# Calculated minimum optical phonon frequency, Grüneisen parameter and linear thermal expansion coefficient at 300 K of crystals of space group I-4m2

The table lists the minimum optical phonon frequency, Grüneisen parameter and linear thermal expansion coefficient at 300 K of 7 crystals of space group I-4m2. All values were calculated with PET-OMAD-S in UPET 0.3.1.

| crystal | min. optical phonon at Γ (cm⁻¹) | Grüneisen parameter at 300 K | linear thermal expansion at 300 K (×10⁻⁶/K) |
|---|---|---|---|
| HfNiRuSi2 | 113.19 | 2.0 | 9.20 |
| BeCd2Te2S | 46.89 | 0.7 | 6.91 |
| GaB2SbAs2 | 88.85 | 0.8 | 5.09 |
| In2BP3 | 53.69 | 0.7 | 4.88 |
| Al2InSbP2 | 68.29 | 0.6 | 4.85 |
| ScAl2N3 | 209.76 | 0.8 | 3.67 |
| CdHg2S3 | 24.24 | 0.3 | 2.27 |

A larger Grüneisen parameter usually goes with a higher minimum optical phonon frequency in this table. BeCd2Te2S goes against this. Its Grüneisen parameter is larger than that of Al2InSbP2 (0.7 against 0.6). Yet its minimum optical phonon frequency is lower (46.89 cm⁻¹ against 68.29 cm⁻¹).

Calculations of this kind do not show whether all of these crystals can be made. Some of them exist only on paper.